# Results for crystals that contain calcium (mean nearest-neighbour distance, density of states near the Fermi level and density)

I calculated the mean nearest-neighbour distance, density of states near the Fermi level and density of 11 crystals that contain calcium with LDA, using GPAW, and the values are collected in the table below.

```
crystal	mean nearest-neighbour distance (Å)	DOS within 0.2 eV of the Fermi level (states/eV per atom)	density (g/cm³)
CaCdGe (P-62m)	2.82	0.1	5.840
CaIr2 (cubic Laves)	2.78	0.9	13.785
Ca2MgPd2 (Immm)	2.77	0.4	4.979
Ca2CdPd2 (Immm)	2.77	0.4	6.374
CaRu2Ge2 (I4/mmm)	2.56	0.5	7.446
CaCu5 (P6/mmm)	2.51	0.4	7.072
CaCo2Ge2 (I4/mmm)	2.44	0.4	6.615
CaRh2P2 (I4/mmm)	2.43	0.6	6.788
CaTaO3 (cubic perovskite)	2.14	0.2	7.284
CaCuO2 (P4/mmm)	2.03	0.2	5.074
Ca2CuO3 (Immm)	2.02	0.1	4.489
```

I get the highest density for CaIr2 (13.785 g/cm³) and the lowest density for Ca2CuO3 (4.489 g/cm³). I see a general trend: a higher density usually comes with a higher density of states near the Fermi level. CaTaO3 and Ca2MgPd2 don't fit the trend. Although CaTaO3 has the higher density (7.284 g/cm³ versus 4.979 g/cm³), its density of states near the Fermi level is lower: 0.2 states/eV per atom against 0.4 states/eV per atom.